# Substitution energy and gap between filled and empty levels for a set of point defects in crystals that contain oxygen

We calculated the substitution energy and gap between filled and empty levels of 9 point defects in crystals that contain oxygen with r2SCAN, using VASP 6.6.1. The results are collected in the table.

| crystal | crystal structure | defect | substitution energy (eV) | gap between filled and empty levels (eV) |
|---|---|---|---|---|
| Mg2ZnCdO4 | P3m1 | P-doped, cell of 32 atoms | 4.2 | 0.00 |
| MgTiO3 | R3c | In-doped, cell of 40 atoms | 7.3 | 0.00 |
| YGaO3 | Pnma | Zn-doped, cell of 40 atoms | 3.1 | 0.02 |
| Pb3O4 | Pbam | Bi-doped, cell of 28 atoms | 0.3 | 0.16 |
| LiNbO3 | R3c | Lu-doped, cell of 40 atoms | 3.7 | 0.66 |
| Ag2O3 | Fdd2 | In-doped, cell of 30 atoms | -3.8 | 0.59 |
| Sr2ZrTiO6 | I4/m | Ca-doped, cell of 30 atoms | 0.3 | 3.16 |
| LiNbO2 | P6_3/mmc | Cl-doped, cell of 32 atoms | 5.7 | 0.00 |
| BaSrTi2O6 | Amm2 | Zr-doped, cell of 30 atoms | -0.6 | 2.55 |

Crystals with a larger gap between filled and empty levels mostly have a lower substitution energy. The tendency does not hold for Ca-doped Sr2ZrTiO6 and In-doped Ag2O3. With 3.16 eV against 0.59 eV, Ca-doped Sr2ZrTiO6 has the larger gap between filled and empty levels, but with 0.3 eV against -3.8 eV, its substitution energy is higher. Averaged over the 3 crystals that contain titanium, the gap between filled and empty levels is 1.90 eV. The remaining crystals give a mean of 0.24 eV.